Worked example: maximum shift of a host atom and maximum gap near the Fermi level of tungsten vacancies

For this exercise we take 8 tungsten vacancies and tabulate their maximum shift of a host atom and maximum gap near the Fermi level. Every value was calculated with r2SCAN, using the unnamed code.

| crystal | crystal structure | defect | max. shift of a host atom (Å) | max. gap near the Fermi level (eV) |
|---|---|---|---|---|
| SrW2O6 | C2/m | W vacancy, cell of 26 atoms | 0.5 | 3.955 |
| NaInW2O8 | P2 | W vacancy (4-fold site), cell of 23 atoms | 1.2 | 3.228 |
| K2WO4 | C2/m | W vacancy, cell of 27 atoms | 1.2 | 2.392 |
| GaCuW2O8 | P2 | W vacancy (6-fold site), cell of 23 atoms | 0.4 | 1.747 |
| MgZnW2O8 | P2 | W vacancy (site 2 of 2), cell of 23 atoms | 0.4 | 1.578 |
| WO3 | P4/nmm | W vacancy, cell of 31 atoms | 0.9 | 0.697 |
| W2MoSeS5 | – | W vacancy (next to 5 S and 1 Se), sheet, cell of 26 atoms | 0.2 | 0.582 |
| WSeS | – | W vacancy, sheet, cell of 35 atoms | 0.1 | 0.574 |

Crystals with a larger maximum shift of a host atom tend, on the whole, to have a larger maximum gap near the Fermi level as well. Compare the W vacancy in K2WO4 with the W vacancy in SrW2O6: the W vacancy in K2WO4 has the larger maximum shift of a host atom, 1.2 Å as against 0.5 Å, and yet its maximum gap near the Fermi level (2.392 eV) is smaller than that of the W vacancy in SrW2O6 (3.955 eV). Looking down the maximum gap near the Fermi level column, the values run from 0.574 eV for the W vacancy in WSeS up to 3.955 eV for the W vacancy in SrW2O6.